Listed below are 10 single layers together with their minimum direct gap, effective hole mass, effective electron mass and mean nearest-neighbour distance, as calculated in VASP at the rev-vdW-DF2 level.

```
crystal     minimum direct gap (eV)  hole mass (mₑ)  electron mass (mₑ)  mean nearest-neighbour distance (Å)
SnO2                           3.15             3.6               0.348                                 2.11
V2Sn3O8                        2.19             1.4               1.397                                 1.82
TiGeO3                         2.13             1.3               3.077                                 1.93
BiTeCl                         1.78             0.4               0.149                                 2.98
MoSe2                          1.51             0.7               0.567                                 2.54
In6TeSe2S3                     1.26             0.3               0.204                                 2.60
Bi2Te3                         1.24             0.6               0.090                                 3.11
WMoTe4                         1.11             0.6               0.454                                 2.73
HfPtSe2S2                      0.89             0.3               0.415                                 2.48
Zr2Se3S                        0.54             0.2               0.379                                 2.63
```

The mean nearest-neighbour distance and the effective electron mass tend to move in opposite directions: a larger mean nearest-neighbour distance mostly goes with a smaller effective electron mass. Compare WMoTe4 with SnO2. The mean nearest-neighbour distance is 2.73 Å for WMoTe4 and 2.11 Å for SnO2, so WMoTe4 has the larger mean nearest-neighbour distance, but its effective electron mass is larger: 0.454 mₑ against 0.348 mₑ. For the mean nearest-neighbour distance, the extremes are Bi2Te3 (3.11 Å) and V2Sn3O8 (1.82 Å), the former being the largest and the latter the smallest.